Calculated electron affinity, ionisation energy and minimum direct gap of films that contain sulfur

Calculations with PBEsol in VASP 6.6.1 give the electron affinity, ionisation energy and minimum direct gap listed below for 8 films that contain sulfur. The geometries used here come from a relaxation carried out beforehand with PBE.

```
crystal          crystal structure    film  electron affinity (eV)  ionisation energy (eV)  minimum direct gap (eV)
Zn3TeSeS(11-20)               P3m1   4.1 Å                     3.3                     5.8                      2.5
Li4SiGeS6(010)                  Cm  17.7 Å                     3.6                     5.9                      2.4
Na2S(010)                     Pnma   8.6 Å                     2.1                     4.0                      1.9
KScTeS(11-20)                  R3m   8.1 Å                     2.9                     4.5                      1.6
CdHgSeS(11-20)                P3m1   6.5 Å                     4.4                     5.8                      1.4
CdS(10-10)                wurtzite  14.6 Å                     4.7                     6.0                      1.3
AlInS3(11-20)                  R3c   6.4 Å                     5.0                     6.1                      1.2
Sn2SeS(100)                 Pmn2_1   4.1 Å                     4.1                     4.9                      1.0
```

- The minimum direct gap is largest for Zn3TeSeS(11-20), at 2.5 eV, and smallest for Sn2SeS(100), at 1.0 eV.
- The electron affinity broadly runs against the minimum direct gap: where the minimum direct gap is larger, the electron affinity is mostly smaller.
- An exception is found in Zn3TeSeS(11-20) and Na2S(010): although the minimum direct gap of Zn3TeSeS(11-20) is larger (2.5 eV against 1.9 eV), its electron affinity is larger than that of Na2S(010) (3.3 eV against 2.1 eV).
- A further exception is Li4SiGeS6(010). Its minimum direct gap of 2.4 eV is larger than the 1.6 eV of KScTeS(11-20), yet its electron affinity, 3.6 eV, is larger than that of KScTeS(11-20) (2.9 eV).